Computed volume per atom and density for a set of crystals that contain platinum

The volume per atom and density given below for 8 crystals that contain platinum were obtained from CHGNet 0.3.0 calculations performed with the chgnet package. The mean atomic mass listed in the table is not a calculated quantity but follows directly from the chemical formula.

| crystal | volume per atom (Å³) | mean atomic mass (u) | density (g/cm³) |
|---|---|---|---|
| PtIr (WC type) | 15.09 | 194 | 21.30 |
| AgPt (R-3m) | 16.55 | 151 | 15.20 |
| TiPt (CsCl type) | 16.07 | 121 | 12.55 |
| CaPt2 (cubic Laves) | 19.22 | 143 | 12.39 |
| DyPtBi (half-Heusler) | 25.63 | 189 | 12.23 |
| PtSi (Pnma) | 15.55 | 112 | 11.91 |
| LiPt (WC type) | 14.09 | 101 | 11.91 |
| SmPtSi3 (I4mm) | 17.76 | 86 | 8.04 |

The density ranges from 8.04 g/cm³ for SmPtSi3 to 21.30 g/cm³ for PtIr. In most cases, a crystal whose mean atomic mass is higher also has a density that is higher. DyPtBi and TiPt provide a counterexample. The mean atomic mass of DyPtBi is higher (189 u against 121 u), but the density of DyPtBi is lower (12.23 g/cm³ against 12.55 g/cm³). Density follows directly from the mean atomic mass and the volume per atom: dividing the former (in u) by the latter (in Å³) and multiplying by 1.6605 yields g/cm³.